# Point defects in crystals that contain magnesium: change in volume per atom and distance to the site's neighbours

The change in volume per atom and distance to the site's neighbours given here for 8 point defects in crystals that contain magnesium are computed values. They come from SevenNet-l3i5 calculations carried out with SevenNet 0.13.0.

| crystal | crystal structure | defect | change in volume (%) | mean distance to neighbours (Å) |
|---|---|---|---|---|
| MgHgS2 | R3m | 12.5% N, +1.5% biaxial strain in the (0001) plane | -2.53 | 2.150 |
| MgTe2 | Pa-3 | As-doped, cell of 24 atoms | -1.65 | 2.724 |
| YMgCu | P-62m | 16.7% Lu | -0.89 | 3.142 |
| MgCdSe2 | P3m1 | 12.5% P | -0.68 | 2.509 |
| MgZnCdO3 | Cm | 25% Ag | -0.55 | 2.258 |
| Mg4TeS3 | P3m1 | Sb-doped, cell of 32 atoms | -0.20 | 2.719 |
| Mg2Zn2SeS3 | P3m1 | Sb-doped, cell of 32 atoms | 1.85 | 2.544 |
| Mg4ZnO5 | R-3m | Au-doped, cell of 40 atoms | 2.12 | 2.307 |

The distance to the site's neighbours of YMgCu with 16.7% Lu is the largest in this set, at 3.142 Å. At the other end, MgHgS2 with 12.5% N has a distance to the site's neighbours of 2.150 Å. Distance to the site's neighbours and change in volume per atom show no clear relation in this table. Of the crystals listed, 3 contain zinc. These have a mean distance to the site's neighbours of 2.370 Å, compared with 2.649 Å for the remainder.